Calculated electronic permittivity and mean nearest-neighbour distance for crystals that contain oxygen

Using the unnamed code with r2SCAN, we calculated the electronic permittivity and mean nearest-neighbour distance of 18 crystals that contain oxygen. The table summarises these values.

| crystal | structure | electronic relative permittivity | mean nearest-neighbour distance (Å) |
|---|---|---|---|
| SiO2 | P6_222 | 2.274 | 1.6083 |
| BeO | wurtzite | 2.948 | 1.6427 |
| TiGe3O8 | P-4m2 | 2.385 | 1.7276 |
| MgV2O6 | C2/m | 3.885 | 1.7321 |
| LiO | P6_3/mmc | 2.878 | 1.7834 |
| Si3SnO8 | Immm | 3.479 | 1.7971 |
| AlCuO2 | R-3m | 5.251 | 1.8716 |
| Li3TaO4 | Pmn2_1 | 2.977 | 1.8916 |
| MgZnO2 | P-4m2 | 3.443 | 1.9679 |
| NaLi3PbO4 | P-1 | 3.774 | 1.9868 |
| YTa3O9 | Pnma | 5.075 | 1.9903 |
| KNbO3 | R-3 | 3.589 | 2.0562 |
| Ba3BPO3 | P6_3/mmc | 4.698 | 2.1475 |
| Sr2LaNbO6 | Fm-3m | 4.233 | 2.2275 |
| CeO2 | I4_1/amd | 5.162 | 2.2322 |
| Y2O3 | P-3m1 | 4.112 | 2.2702 |
| ThO2 | fluorite | 4.509 | 2.4256 |
| YClO | P4/nmm | 3.979 | 2.5179 |

Among these crystals, AlCuO2 has the highest electronic permittivity, at 5.251, and SiO2 the lowest electronic permittivity, at 2.274. Crystals with a larger mean nearest-neighbour distance mostly have a higher electronic permittivity as well, although this is a tendency rather than a strict rule. An exception appears with YClO and AlCuO2. The electronic permittivity of YClO is lower (3.979, against 5.251 for AlCuO2), even though YClO has the larger mean nearest-neighbour distance (2.5179 Å, against 1.8716 Å). The mean nearest-neighbour distance of MgZnO2 (1.9679 Å) is close to that of YTa3O9 (1.9903 Å). Their electronic permittivity, however, is quite different, 3.443 for MgZnO2 and 5.075 for YTa3O9.